**Calculated formation energy, degree of spin polarisation near the Fermi level, density of states near the Fermi level and net spin moment per atom of crystals of space group R-3m that contain copper**

The following entries cover 8 crystals of space group R-3m that contain copper. Their formation energy, degree of spin polarisation near the Fermi level, density of states near the Fermi level and net spin moment per atom are calculated values, obtained with PBEsol in VASP.

```
crystal     formation energy (eV/atom)  degree of spin polarisation (%)  DOS within 0.2 eV of the Fermi level (states/eV per atom)  net moment per atom (μB)
Co6Cu                            0.046                            68.23                                                        1.0                     1.354
Co2Ni2Cu                         0.055                            70.25                                                        1.1                     0.873
MnIn2FeCu4                       0.139                            50.70                                                        0.6                     0.821
CrIn2FeCu4                       0.189                            36.11                                                        0.5                     0.792
CoNi2Cu2                         0.014                            64.24                                                        1.0                     0.524
In2FeCu4W                        0.355                            39.71                                                        0.9                     0.460
CoCu5                            0.588                            65.58                                                        1.0                     0.249
Cu5Ru                            0.536                            28.30                                                        0.9                     0.128
```

There is a general tendency for the density of states near the Fermi level to be higher in crystals with a higher degree of spin polarisation near the Fermi level. Compared with Cu5Ru, MnIn2FeCu4 has the higher degree of spin polarisation near the Fermi level (50.70 % against 28.30 %) and yet the lower density of states near the Fermi level (0.6 states/eV per atom against 0.9 states/eV per atom).

The 3 crystals that contain indium have a mean density of states near the Fermi level of 0.7 states/eV per atom, against 1.0 states/eV per atom for the others. The density of states near the Fermi level is highest for Co2Ni2Cu and lowest for CrIn2FeCu4, the two values being 1.1 states/eV per atom and 0.5 states/eV per atom.